**Computed density of states near the Fermi level, volume per atom and formation energy of crystals of three elements**

The table holds calculated density of states near the Fermi level, volume per atom and formation energy. It covers 17 crystals of three elements. The method is PBE, and the program is SIESTA.

| crystal | structure | DOS within 0.2 eV of the Fermi level (states/eV per atom) | volume per atom (Å³) | formation energy (eV/atom) |
|---|---|---|---|---|
| In3Co2Ni | P-3m1 | 0.5 | 15.64 | 0.1320 |
| TaWMo | Fmm2 | 0.5 | 16.68 | −0.0777 |
| Ti3CoSi4 | Pm | 0.6 | 14.21 | −0.5603 |
| HfNbNi6 | P-6m2 | 0.6 | 12.60 | −0.4018 |
| BaAlAg2 | R-3m | 0.6 | 27.35 | −0.2877 |
| Ga3InB | Pm-3m | 0.5 | 18.73 | 0.3736 |
| HfNbO4 | R-3m | 1.0 | 10.76 | −3.0076 |
| Ca2RuO4 | I4/mmm | 0.5 | 12.84 | −2.1481 |
| LiInO | P4/mmm | 0.2 | 14.05 | −1.1348 |
| SiSnPb | Cm | 0.1 | 33.06 | 0.2453 |
| Li6AsP | P4/mmm | 0.5 | 15.10 | −0.4742 |
| Co3Ag3Sn2 | Pmm2 | 1.0 | 16.63 | 0.2802 |
| PtRhRu2 | P3m1 | 1.3 | 14.41 | 0.0289 |
| ReMoO6 | P4mm | 0.2 | 13.82 | −1.7932 |
| Co2NiSi6 | I4/mmm | 0.3 | 13.07 | −0.4276 |
| Zn3Ag3Sn2 | Pmm2 | 0.3 | 19.32 | 0.0504 |
| NbV4C5 | I4/mmm | 0.6 | 9.59 | −0.4982 |

The volume per atom ranges from 9.59 Å³ for NbV4C5 to 33.06 Å³ for SiSnPb. The volumes per atom mostly follow the formation energies. A crystal with a higher formation energy usually has a larger volume per atom. Compare In3Co2Ni with BaAlAg2. The formation energy of In3Co2Ni, 0.1320 eV/atom, is higher than the −0.2877 eV/atom of BaAlAg2. The volume per atom of In3Co2Ni, 15.64 Å³, is smaller than the 27.35 Å³ of BaAlAg2. This goes against the tendency. For the 3 crystals that contain tin, the volume per atom averages 23.00 Å³. For all others it averages 14.92 Å³.